Computed values for films that contain mercury: ionisation energy and band gap

Here we have 9 films that contain mercury. For each one the table gives the ionisation energy and band gap. These are calculated values, from HSE06@PBE runs in GPAW 26.7.0. The crystal structures were relaxed beforehand, with PBE.

```
crystal               crystal structure                     film  ionisation energy (eV)  band gap (eV)
Hg3TeS2(110)                          –    7 Å, S at the surface                    6.00          0.752
HgTe(10-10)                      P3_221                    6.9 Å                    5.17          1.221
Cd3Hg3Te2Se4(11-20)                   –   7 Å, Se at the surface                    5.90          1.317
Zn2Cd2Hg2Te3Se3(010)                  –   9 Å, Se at the surface                    5.81          1.420
CdHgSeS(11-20)                        –   8 Å, Se at the surface                    6.10          1.761
Mg2CdHgTe4(010)                      Cm                    7.0 Å                    5.86          2.309
MgZn3CdHgO6(10-10)                    –  10 Å, Hg at the surface                    7.30          2.577
ZnCdHgS3(010)                        Cm                    4.1 Å                    6.61          2.859
HgAs2O6(11-20)                    P-31m                    9.9 Å                    8.22          3.160
```

Now compare band gap and ionisation energy. Crystals with a larger band gap mostly have a higher ionisation energy as well. This is a tendency, not a strict rule. Not every pair follows the trend. For Zn2Cd2Hg2Te3Se3(010) the band gap is 1.420 eV and the ionisation energy is 5.81 eV. For Hg3TeS2(110) they are 0.752 eV and 6.00 eV. So Zn2Cd2Hg2Te3Se3(010) has the larger band gap, but its ionisation energy is lower. Look at the 5 crystals that contain tellurium. On average their band gap is 1.404 eV. For all the others it is 2.589 eV. Start with the extremes. HgAs2O6(11-20) has the largest band gap in the table, at 3.160 eV. Hg3TeS2(110) has the smallest, at 0.752 eV.